The following table contains calculated values of the densities of states near the Fermi level for 11 crystals that contain aluminium. The calculations were performed in VASP 6.6.1 with r2SCAN+rVV10. All crystal structures had been relaxed with PBE+D3(BJ) before the present calculations were made. Unlike the other columns, the mean atomic mass derives from the chemical formula alone.

| crystal | mean atomic mass (u) | DOS within 0.2 eV of the Fermi level (states/eV per atom) |
|---|---|---|
| AlInTeSe2 (Cm) | 85 | 0.085 |
| Al2Te2Se (R-3m) | 78 | 0.221 |
| AlBSb2 (P-3m1) | 70 | 0.366 |
| AlB3Sb4 (P-6m2) | 68 | 0.285 |
| AlBAs2 (P-6m2) | 47 | 0.054 |
| AlB3Sb2P2 (Pmm2) | 46 | 0.176 |
| Al4As2PN (Pmm2) | 38 | 0.164 |
| AlBP2 (P-3m1) | 25 | 0.285 |
| AlPN2 (P-6m2) | 21 | 0.366 |
| AlBPN (Pmm2) | 21 | 0.136 |
| AlCuH4 (Cmmm) | 16 | 0.015 |

The mean atomic mass and the density of states near the Fermi level of these crystals do not appear to be related in any clear way.